**Calculated effective electron mass and minimum direct gap of crystals that contain magnesium**

The table below lists the effective electron mass and minimum direct gap of 18 crystals that contain magnesium, all calculated at the mBJ level with VASP 6.6.1. All structures had been relaxed beforehand at the PBEsol level.

```
crystal              electron mass (mₑ)  minimum direct gap (eV)
Mg2SiSnN4 (I-4)                   0.333                    3.576
Mg2SiO4 (spinel)                  0.443                    6.942
Mg3ZnCd4Te8 (I-4m2)               0.185                    2.312
Li2MgPbAsPO8 (P3)                 0.840                    6.135
Mg2HfSnO6 (P4/mmm)                0.389                    3.564
Mg2SnO4 (spinel)                  0.399                    3.818
Mg6ZnS7 (R-3m)                    0.488                    3.558
MgZnGa4O8 (F-43m)                 0.364                    4.862
Mg2ZnCdSe4 (R-3m)                 0.279                    1.848
MgAlInO4 (R3m)                    0.421                    4.814
MgCdSn2O6 (R3)                    0.348                    3.715
Mg3SeS2 (I-4m2)                   0.324                    4.461
MgHgAs2O7 (C2)                    0.434                    3.522
MgCdSe2 (P3m1)                    0.220                    2.651
MgZnTl2H6 (Fm-3m)                 0.291                    2.367
Mg4TeSeS2 (P3m1)                  0.323                    2.672
Mg3GaInO6 (R3m)                   0.432                    4.239
Mg2CdHgTe4 (Cm)                   0.196                    1.776
```

The effective electron mass and the minimum direct gap broadly rise together: where the one is larger, the other is usually larger as well. Compare Mg6ZnS7 with MgZnGa4O8. With 0.488 mₑ against 0.364 mₑ, Mg6ZnS7 has a larger effective electron mass, yet its minimum direct gap of 3.558 eV is smaller than the 4.862 eV of MgZnGa4O8. If one separates the 5 crystals that contain cadmium from the others, the mean effective electron mass is 0.246 mₑ in the first group and 0.422 mₑ in the second.